Table of elastic constant C11, elastic constant C12, longitudinal speed of sound and Poisson's ratio for crystals that contain vanadium

Below are the elastic constant C11, elastic constant C12, longitudinal speed of sound and Poisson's ratio of 16 crystals that contain vanadium, all calculated with PET-OMat-S in UPET 0.3.1.

| crystal | C11 (GPa) | C12 (GPa) | longitudinal speed of sound (km/s) | Poisson's ratio |
|---|---|---|---|---|
| K3VBi2O9 (P4/mmm) | 215.8 | 38 | 5.4 | 0.1451 |
| MgVAs2 (P6_3/mmc) | 102.8 | 41 | 4.9 | 0.2778 |
| V3AlC2 (P6_3/mmc) | 358.8 | 74 | 8.6 | 0.1919 |
| V3Al2WC2 (P3m1) | 328.3 | 80 | 6.9 | 0.2165 |
| HfVGe2 (R-3m) | 175.1 | 88 | 4.5 | 0.3835 |
| VZn2BO6 (R3) | 256.8 | 109 | 6.4 | 0.3293 |
| La2VAlO6 (P4/mmm) | 305.8 | 116 | 6.8 | 0.2811 |
| YVO3 (cubic perovskite) | 270.0 | 122 | 6.9 | 0.3467 |
| VCoSi (half-Heusler) | 315.0 | 128 | 7.4 | 0.2843 |
| TiV2W (Heusler) | 232.4 | 143 | 4.8 | 0.4105 |
| TiV3Mo8 (P-4m2) | 265.3 | 147 | 5.6 | 0.3844 |
| VRuSi (P-62m) | 334.8 | 149 | 6.6 | 0.3251 |
| TiVCN (P3m1) | 508.6 | 151 | 9.5 | 0.2497 |
| VFeO3 (R32) | 284.2 | 154 | 7.5 | 0.3345 |
| VMo4Si2Ge (I4/mcm) | 389.4 | 157 | 6.7 | 0.2852 |
| HfTiV2C2N2 (P4/mmm) | 468.4 | 168 | 8.0 | 0.2256 |

Of all the crystals here, TiVCN has the highest elastic constant C11 (508.6 GPa) and MgVAs2 the lowest (102.8 GPa). On the whole, the longitudinal speed of sound rises with the elastic constant C11 in this table. VMo4Si2Ge doesn't follow this. Its elastic constant C11 is higher than that of VFeO3 (389.4 GPa against 284.2 GPa), yet its longitudinal speed of sound, 6.7 km/s, is lower than the 7.5 km/s of VFeO3. The 4 crystals that contain carbon have a mean elastic constant C11 of 416.0 GPa, and the others one of 262.3 GPa.

One caveat: calculations like these can't show that every crystal here can be made, and some exist only on paper.